In the table below are the volume per atom and Fermi velocity of 11 crystals of space group R-3m. These values were not taken from elsewhere but calculated by us with PBEsol in VASP 6.6.1.

```
crystal	volume per atom (Å³)	mean Fermi velocity (×10⁵ m/s)
CuRh	12.64	3.41
NbAlO2	10.45	3.00
BeAu	13.19	9.16
In2TeSe	26.82	8.26
NiAu	13.93	2.90
Ga2PN	12.87	8.84
LaNbC2	14.25	4.47
TaGaO2	12.75	6.85
MnCo	10.06	3.23
IrRu3	13.54	6.30
PtRu3	13.77	5.17
```

Among these crystals, In2TeSe has the largest volume per atom, at 26.82 Å³, while MnCo has the smallest, at 10.06 Å³. Within this set, the Fermi velocity does not follow the volume per atom in any recognisable way. Although the volume per atom of CuRh (12.64 Å³) is very close to that of TaGaO2 (12.75 Å³), the two differ clearly in Fermi velocity, with 3.41 ×10⁵ m/s against 6.85 ×10⁵ m/s.